Calculated density, band gap and mean nearest-neighbour distance for crystals that contain gallium

The following table gives calculated density, band gap and mean nearest-neighbour distance for 15 crystals that contain gallium. The calculations used SOGGA11 and were carried out with VASP.

```
crystal           density (g/cm³)  band gap (eV)  mean nearest-neighbour distance (Å)
AlGa3Sb4 (Amm2)               5.2           0.40                                 2.66
Ga2Mo3 (P4/mbm)               9.2           0.00                                 2.55
Ga3AlAs4 (Amm2)               4.9           0.88                                 2.45
Ga4BiP3 (P-43m)               5.3           0.00                                 2.43
Ga4SbP3 (P-43m)               4.6           0.00                                 2.42
Ga4AsP3 (P-43m)               4.4           0.75                                 2.38
AgGaS2 (I-42d)                4.5           1.22                                 2.38
AlGa3P4 (Amm2)                3.7           1.04                                 2.36
V2GaC (P6_3/mmc)              6.1           0.00                                 2.22
ScGaN2 (P4/nmm)               5.6           0.61                                 2.07
InGaZnO4 (R3m)                6.2           1.57                                 2.01
GaN (wurtzite)                6.1           2.08                                 1.95
BaAlGaO4 (P6_3)               4.3           4.50                                 1.95
Ba2Al3GaO8 (P3)               4.1           4.71                                 1.94
GaCuO2 (R-3m)                 6.2           0.88                                 1.92
```

As a tendency, the band gap is smaller for crystals whose mean nearest-neighbour distance is larger. One case that departs from this is Ga3AlAs4, whose mean nearest-neighbour distance of 2.45 Å exceeds the 2.22 Å of V2GaC, while its band gap of 0.88 eV is larger than the 0.00 eV of V2GaC. A further exception concerns AgGaS2 and ScGaN2. AgGaS2 has the larger mean nearest-neighbour distance (2.38 Å against 2.07 Å), yet its band gap is larger (1.22 eV against 0.61 eV). Of the crystals listed, 4 contain oxygen. Their mean band gap is 2.92 eV, against 0.63 eV for the remainder.